### Computed values of electron affinity, ionisation energy and minimum direct gap for films that contain copper

The table lists the electron affinity, ionisation energy and minimum direct gap of 7 films that contain copper, calculated with LDA in GPAW. Relaxation of the crystal structures had been done with PBE before the present calculations.

```
crystal           crystal structure                     film  electron affinity (eV)  ionisation energy (eV)  minimum direct gap (eV)
CuAgBr2(11-20)                 P3m1                    4.2 Å                   3.708                    5.00                      1.3
CuAgAs2S2(100)               Pmn2_1                    5.8 Å                   4.187                    5.18                      1.0
Cu6Ag2SeO3(0001)                  –  12 Å, Se at the surface                   4.368                    5.26                      0.9
InCuSe2(110)                  I-42d                    4.1 Å                   4.445                    5.56                      1.1
GaCuS2(110)                   I-42d                    5.7 Å                   4.520                    5.60                      1.4
Cu2HgI4(101)                  I-42m                   16.7 Å                   4.728                    5.50                      0.8
Cu3AgO2(0001)                     –   12 Å, O at the surface                   4.956                    5.75                      0.9
```

The highest ionisation energy in the table belongs to Cu3AgO2(0001), the lowest ionisation energy to CuAgBr2(11-20). The electron affinity and the ionisation energy mostly rise together: crystals with a larger electron affinity usually show a higher ionisation energy.

Cu2HgI4(101) and InCuSe2(110) go against this tendency: Cu2HgI4(101) has the larger electron affinity of the two (4.728 eV against 4.445 eV), yet its ionisation energy, 5.50 eV, is lower than that of InCuSe2(110), 5.56 eV. Taking the 4 crystals that contain silver as a group, their mean ionisation energy is 5.30 eV, against 5.55 eV for all others.